Results for crystals of four elements: formation energy, volume per atom and density

We calculated the formation energy, volume per atom and density of 12 crystals of four elements. The calculations used PBEsol and were run in VASP 6.6.1. The mean atomic mass column is not computed. It is fixed by the chemical formula.

| crystal | formation energy (eV/atom) | mean atomic mass (u) | volume per atom (Å³) | density (g/cm³) |
|---|---|---|---|---|
| Ca2MgPN (P4/mmm) | −1.0090 | 30 | 18.3 | 2.71 |
| K10Au2AsP3 (P3m1) | −0.3843 | 60 | 32.1 | 3.08 |
| AlGa4InP6 (P3m1) | −0.3794 | 51 | 21.0 | 4.00 |
| MgGa2SiAs4 (Ama2) | −0.2428 | 61 | 23.2 | 4.40 |
| Si2Ge4SnPb (P3m1) | 0.1846 | 84 | 25.5 | 5.49 |
| YAsTeSe (R3m) | −0.6378 | 93 | 26.5 | 5.80 |
| Hf4ZnCdO10 (Amm2) | −3.0098 | 66 | 13.7 | 7.98 |
| TiPd2PtSi4 (Pm) | −0.5808 | 71 | 14.7 | 8.02 |
| Li2IrReO6 (R3) | −1.5692 | 49 | 9.9 | 8.23 |
| MnFeCo2Ni (Fmm2) | 0.1044 | 57 | 10.6 | 8.98 |
| HfTiPb2O6 (P4/m) | −2.5321 | 74 | 12.8 | 9.56 |
| HfNbPb2O6 (Fm-3m) | −2.3455 | 78 | 13.5 | 9.61 |

K10Au2AsP3 has the largest volume per atom in the table, 32.1 Å³. Li2IrReO6 has the smallest, 9.9 Å³. As a tendency, the density is lower in crystals whose volume per atom is larger. YAsTeSe and Ca2MgPN break the tendency. With 26.5 Å³, YAsTeSe has a larger volume per atom than Ca2MgPN, which has 18.3 Å³. Yet the density of YAsTeSe, 5.80 g/cm³, is higher than that of Ca2MgPN, 2.71 g/cm³. Why is YAsTeSe denser than Ca2MgPN? Its atoms take up more room, but they are heavier. The mean atomic mass is 93 u for YAsTeSe and 30 u for Ca2MgPN. This explains the result. Of the crystals in the table, 3 contain arsenic. They average 27.3 Å³ in volume per atom. The remaining crystals average 15.6 Å³.